### Crystals that contain carbon: elastic constant C12 and transverse speed of sound

The table below holds elastic constant C12 and transverse speed of sound for 13 crystals that contain carbon. All values were calculated with SevenNet-l3i5 using SevenNet.

| crystal | C12 (GPa) | transverse speed of sound (km/s) |
|---|---|---|
| Hf3Ta3C2N (P3) | 144.89 | 2.294 |
| TiMo2SiC4 (P3m1) | 155.14 | 2.319 |
| MgScInC (P-6m2) | 29.82 | 2.438 |
| TiAl2W3C2 (P3m1) | 126.54 | 2.468 |
| ZrHfCO (P3m1) | 145.25 | 2.555 |
| Si5SnPbC5 (P3m1) | 95.17 | 3.202 |
| GeCO4 (I-4) | -1.96 | 3.215 |
| Ga2CO (P-6m2) | 150.97 | 3.223 |
| HfTiCN (P3m1) | 156.22 | 3.648 |
| TaNb2CN2 (P-6m2) | 217.34 | 3.900 |
| Hf2Nb2CrC5 (R3m) | 150.72 | 3.959 |
| HfSi7C8 (P3m1) | 123.96 | 4.383 |
| NbC (rock salt) | 119.23 | 4.681 |

Of all entries, TaNb2CN2 has the highest elastic constant C12 and GeCO4 the lowest (217.34 GPa and -1.96 GPa). Transverse speed of sound versus elastic constant C12: no discernible pattern.